**Results for films with (010) faces that contain oxygen: electron affinity, surface energy, ionisation energy and band gap**

The table lists 15 films with (010) faces that contain oxygen with their electron affinity, surface energy, ionisation energy and band gap. All values were calculated with LDA in VASP 6.6.1.

```
crystal         crystal structure    film  electron affinity (eV)  surface energy (J/m²)  ionisation energy (eV)  band gap (eV)
Sr3Ca2O5(010)                C2/m   7.0 Å                   1.560                  1.386                    3.64            2.1
La2YScO6(010)                  Cm   7.5 Å                   1.518                  1.056                    4.58            3.1
ScInCu2O4(010)               C2/m   4.8 Å                   3.914                  1.239                    4.65            0.7
Ta2O5(010)                   Cmmm  12.9 Å                   5.057                  0.905                    5.91            0.9
MgZnO2(010)                    Cm   8.1 Å                   3.826                  1.450                    5.93            2.1
V2O5(010)                    Pmmn  11.6 Å                   5.876                  0.824                    6.53            0.7
Na2SO4(010)                  Fddd   9.5 Å                   2.220                  0.529                    6.94            4.7
ZrTi3O8(010)                 Cmmm   9.8 Å                   5.829                  1.081                    7.34            1.5
NbAlO4(010)                  Cmmm  12.9 Å                   5.819                  0.638                    7.35            1.5
ZrHfO4(010)                    Pc   5.0 Å                   4.101                  1.978                    7.54            3.4
LuTaO4(010)                    Pc  10.1 Å                   3.968                  1.193                    7.67            3.7
TiSiO4(010)                  Cmmm  15.6 Å                   7.019                  1.406                    7.82            0.8
YTaO4(010)                   P2/c  10.7 Å                   3.742                  0.964                    7.90            4.2
ZrTiO4(010)                    Pc   4.9 Å                   4.703                  1.022                    7.99            3.3
TiO2(010)                    Pnma   5.5 Å                   4.640                  0.456                    8.16            3.5
```

Of all crystals in the table, ZrHfO4(010) has the highest surface energy and TiO2(010) the lowest. In this table, the surface energy and the ionisation energy show no clear relation. The mean surface energy is 1.360 J/m² for the 3 crystals that contain zirconium, and 1.004 J/m² for the others. With almost equal surface energies (1.386 J/m² and 1.406 J/m²), Sr3Ca2O5(010) and TiSiO4(010) still differ clearly in ionisation energy: 3.64 eV against 7.82 eV.